### Shear modulus and Debye temperature: results for crystals of space group P1

This table holds shear modulus and Debye temperature for 8 crystals of space group P1. The calculations used SevenNet-l3i5+D3(BJ) as implemented in SevenNet 0.13.0.

| crystal | shear modulus (GPa) | elastic Debye temperature (K) |
|---|---|---|
| Al3InP2O10 | 69.4 | 616.6 |
| Al5GaIn2Sb4As4 | 13.8 | 192.5 |
| AlInPO5 | 40.7 | 439.1 |
| Mg3Ti2ZnSi2O12 | 52.9 | 567.8 |
| Ta6NbSbN8O8 | 62.0 | 395.5 |
| HfTi3Se8 | 27.0 | 249.6 |
| ZrSi3Sn2O12 | 24.4 | 340.5 |
| Mg4SiGe3N8 | 85.9 | 671.3 |

In shear modulus, Al5GaIn2Sb4As4 sits at the bottom with 13.8 GPa. Mg4SiGe3N8 sits at the top with 85.9 GPa. Where the shear modulus is higher, the Debye temperature is usually higher too. Ta6NbSbN8O8 is an exception. Its shear modulus is higher than that of AlInPO5 (62.0 GPa against 40.7 GPa), but its Debye temperature is lower (395.5 K against 439.1 K).